### Results for crystals of three elements, shear modulus, mean nearest-neighbour distance and longitudinal speed of sound

Calculated here with PET-OMat-S in UPET: shear modulus, mean nearest-neighbour distance and longitudinal speed of sound of 12 crystals of three elements, one row per crystal.

| crystal | shear modulus (GPa) | mean nearest-neighbour distance (Å) | longitudinal speed of sound (km/s) |
|---|---|---|---|
| CrMoBi4 (P2) | 21.9 | 2.8197 | 2.89 |
| MgIn3Pt2 (R3m) | 20.0 | 2.7589 | 3.42 |
| Mg2TeSe (P-6m2) | 23.4 | 2.8566 | 4.33 |
| TaVGe2 (R-3m) | 41.7 | 2.5455 | 4.62 |
| Si3Ge4Sn (P-43m) | 43.7 | 2.4712 | 5.30 |
| Ni4SiGe3 (Pmn2_1) | 54.1 | 2.3415 | 5.31 |
| ScIn5N6 (P31m) | 54.0 | 2.1541 | 5.61 |
| Co3Pt2Si10 (I4/mmm) | 49.0 | 2.3456 | 5.62 |
| Si12Sn3C (P3m1) | 44.4 | 2.2682 | 6.30 |
| HfTiN2 (P-3m1) | 124.3 | 2.2256 | 6.48 |
| TiV3Cr8 (P-4m2) | 66.9 | 2.5058 | 6.62 |
| Al4Co3Ni (Im-3m) | 79.0 | 2.4787 | 6.72 |

Crystals with a larger mean nearest-neighbour distance tend to have a lower shear modulus, though not in every case. An exception is TiV3Cr8 against Si12Sn3C. Its mean nearest-neighbour distance is larger (2.5058 Å against 2.2682 Å), yet its shear modulus is higher (66.9 GPa against 44.4 GPa). At the top of the range sits Mg2TeSe, with a mean nearest-neighbour distance of 2.8566 Å. ScIn5N6 is at the bottom with 2.1541 Å.